Mean nearest-neighbour distance, density and density of states near the Fermi level of elemental crystals

I ran PBE+D3 calculations in VASP for 13 elemental crystals, and the table collects the resulting mean nearest-neighbour distance, density and density of states near the Fermi level.

```
crystal  structure  mean nearest-neighbour distance (Å)  density (g/cm³)  DOS within 0.2 eV of the Fermi level (states/eV per atom)
Ge         diamond                               2.4829             5.12                                                      0.022
Sn        P6_3/mmc                               2.8577             5.46                                                      0.051
Be             hcp                               2.1832             1.98                                                      0.057
Sn         diamond                               2.8642             5.45                                                      0.075
Zn             hcp                               2.6212             7.62                                                      0.177
Cd             hcp                               2.9922             8.58                                                      0.240
Ag             hcp                               2.8661            10.60                                                      0.277
Au             fcc                               2.8973            19.02                                                      0.284
Cu             fcc                               2.5221             9.30                                                      0.294
Al        P6_3/mmc                               2.8285             2.77                                                      0.399
Mg             hcp                               3.1354             1.83                                                      0.420
In          I4/mmm                               3.3207             7.18                                                      0.457
In             hcp                               3.3149             7.12                                                      0.482
```

The density of states near the Fermi level and the mean nearest-neighbour distance broadly move together here. A higher density of states near the Fermi level usually means a larger mean nearest-neighbour distance, though not in every case. The trend does not hold everywhere. Cu has a higher density of states near the Fermi level than Sn (diamond) (0.294 states/eV per atom vs. 0.075 states/eV per atom), and still its mean nearest-neighbour distance (2.5221 Å) is smaller than that of Sn (diamond) (2.8642 Å). Likewise, Al has a higher density of states near the Fermi level than Cd (0.399 states/eV per atom and 0.240 states/eV per atom), while the mean nearest-neighbour distance of Al, 2.8285 Å, is smaller than the 2.9922 Å found for Cd. Looking at the density of states near the Fermi level, the range runs from 0.022 states/eV per atom for Ge up to 0.482 states/eV per atom for In (hcp).